Calculations with LAK in VASP supply the density and mean nearest-neighbour distance of the 17 crystals that contain carbon gathered in the following table. The mean atomic mass in the table is not a result of the calculations but follows from the formula.

```
crystal,structure,mean atomic mass (u),density (g/cm³),mean nearest-neighbour distance (Å)
TiCrCN,Cm,31.47,5.38,2.118
Hf3Fe6Sn2C,P-3m1,93.33,11.04,2.492
TaC,WC type,96.48,13.59,2.286
Nb5C2N3,P-6m2,53.06,7.73,2.250
TiTa2AlC2,P6_3/mmc,76.80,9.66,2.290
Ta2Nb3C2N3,Amm2,70.67,10.18,2.256
Ta3NbC4,Pm-3m,85.47,12.48,2.249
Zr5C2N3,P-6m2,52.22,6.59,2.349
MgAg2C2O6,R-3,32.73,4.80,1.571
Ti6VC2N5,R3m,30.87,5.23,2.125
Ti3GeC2,P6_3/mmc,40.04,5.27,2.236
ScCo3C,Pm-3m,46.75,6.93,2.071
SiC,zinc blende,20.05,3.20,1.891
BaMgC2O6,R-3m,28.17,3.83,1.533
Nb6C5,C2/m,56.14,7.33,2.174
HfTa2MoC4,R3m,85.55,12.42,2.239
CuCSN,P6_3mc,30.41,2.85,1.480
```

- Crystals with a larger mean nearest-neighbour distance mostly have a higher mean atomic mass as well.
- Against this tendency, Zr5C2N3 has a larger mean nearest-neighbour distance than HfTa2MoC4 (2.349 Å against 2.239 Å) but a lower mean atomic mass (52.22 u against 85.55 u).
- Ti3GeC2 and HfTa2MoC4 have nearly the same mean nearest-neighbour distance (2.236 Å and 2.239 Å) but clearly different mean atomic masses (40.04 u and 85.55 u).